### Comparing densities of states near the Fermi level across crystals that contain copper

Below, the table shows the densities of states near the Fermi level of 12 crystals that contain copper, as we calculate them with BLYP in VASP 6.6.1. For the geometry, we rely on a prior relaxation with PBEsol. Unlike the other columns, the mean atomic mass is not a calculated result but follows from the formula.

| crystal | structure | DOS within 0.2 eV of the Fermi level (states/eV per atom) | mean atomic mass (u) |
|---|---|---|---|
| Co2CuPt | Cm | 1.13 | 94 |
| Co2NiCu | Cm | 1.07 | 60 |
| InCo2Cu | Cm | 0.95 | 74 |
| Co3Cu3Sb2 | P-4m2 | 0.92 | 76 |
| Co2CuAg | Cm | 0.89 | 72 |
| Ni2CuSn | Ama2 | 0.57 | 75 |
| Ni3Cu3Sb2 | P-4m2 | 0.50 | 76 |
| NiCu2Ag | P2_1/m | 0.49 | 73 |
| TlCu2Se2 | I4/mmm | 0.46 | 98 |
| CuAuSn2 | Imm2 | 0.31 | 124 |
| ZrCuH6 | R-3m | 0.17 | 20 |
| InCu3O2 | R-3m | 0.07 | 56 |

Of all the crystals here, Co2CuPt shows the highest density of states near the Fermi level, at 1.13 states/eV per atom, while InCu3O2 shows the lowest density of states near the Fermi level, at 0.07 states/eV per atom. The mean atomic mass does not follow the density of states near the Fermi level in any clear way here. For the density of states near the Fermi level, we find a mean of 0.99 states/eV per atom among the 5 crystals that contain cobalt and a mean of 0.37 states/eV per atom among the others.